This table holds calculated density and mean nearest-neighbour distance for 15 crystals that contain gallium. The calculations were done in CP2K at the revPBE+D3(BJ) level. The mean atomic mass is given by the formula of each crystal and was not computed.

| crystal | structure | mean atomic mass (u) | density (g/cm³) | mean nearest-neighbour distance (Å) |
|---|---|---|---|---|
| Ba3Ca3GaBiO2 | P-4m2 | 84.29 | 5.129 | 2.7151 |
| GaInSb2 | P-4m2 | 107.02 | 5.636 | 2.7054 |
| GaSb | zinc blende | 95.74 | 5.580 | 2.6450 |
| GaIn3As4 | P-43m | 89.23 | 5.532 | 2.5380 |
| Ga4Sb3P | P-43m | 84.39 | 5.367 | 2.4931 |
| Ga4InSb3P2 | R3m | 82.09 | 5.215 | 2.4908 |
| Ga2SbP | Cm | 73.05 | 5.072 | 2.4345 |
| GaInP2 | Cm | 61.62 | 4.539 | 2.3972 |
| Al2GaAs2P | Imm2 | 50.75 | 3.928 | 2.3740 |
| Al3GaAs2N2 | Fmm2 | 41.07 | 4.386 | 2.0734 |
| GaInN2 | R3m | 53.14 | 6.450 | 2.0057 |
| ZnGa2O4 | spinel | 38.40 | 5.976 | 1.9966 |
| GaInO3 | R3c | 46.51 | 6.797 | 1.9957 |
| Ga2O3 | R-3c | 37.49 | 6.236 | 1.9469 |
| GaBPN | P-6m2 | 31.38 | 3.693 | 1.8454 |

The mean nearest-neighbour distance ranges from 1.8454 Å for GaBPN to 2.7151 Å for Ba3Ca3GaBiO2. As a rule, the mean atomic mass is higher where the mean nearest-neighbour distance is larger, though the rule is not strict. The tendency does not hold for Ba3Ca3GaBiO2 and GaSb. With 2.7151 Å against 2.6450 Å, Ba3Ca3GaBiO2 has the larger mean nearest-neighbour distance, but with 84.29 u against 95.74 u, its mean atomic mass is lower.